The following 10 crystals that contain europium were calculated with PBEsol in the unnamed code, and the table reports their mean nearest-neighbour distance, density and maximum atomic spin moment. The mean atomic mass column follows from the formula of each crystal and is included for reference.

| crystal | structure | mean nearest-neighbour distance (Å) | mean atomic mass (u) | density (g/cm³) | max. spin moment of an atom (μB) |
|---|---|---|---|---|---|
| EuC6 | P6_3/mmc | 1.624 | 32.0 | 4.94 | 6.65 |
| EuZrC4 | C2/m | 1.673 | 48.5 | 6.31 | 6.36 |
| Eu3Sb5O12 | I-43m | 2.040 | 62.8 | 6.56 | 6.01 |
| La3Eu3Ga2O10 | Fmm2 | 2.084 | 65.1 | 7.69 | 6.45 |
| EuHfAgWO6 | F-43m | 2.127 | 71.8 | 9.35 | 6.71 |
| Eu3Zn6As5P | P31m | 2.574 | 83.6 | 6.79 | 6.71 |
| EuAlPtGe2 | Imm2 | 2.586 | 103.9 | 8.90 | 6.67 |
| EuGa3Pt | I4mm | 2.612 | 111.2 | 9.60 | 6.67 |
| KEuZn5Pd5 | Cmm2 | 2.645 | 87.5 | 8.25 | 6.70 |
| EuIn2As2 | P6_3/mmc | 2.768 | 106.3 | 6.57 | 6.77 |

There is a general tendency for the maximum atomic spin moment to increase along with the mean nearest-neighbour distance, with some departures from it. A case that does not fit is the comparison of EuGa3Pt (mean nearest-neighbour distance 2.612 Å, maximum atomic spin moment 6.67 μB) with EuHfAgWO6 (mean nearest-neighbour distance 2.127 Å, maximum atomic spin moment 6.71 μB), where the larger mean nearest-neighbour distance is accompanied by a smaller maximum atomic spin moment.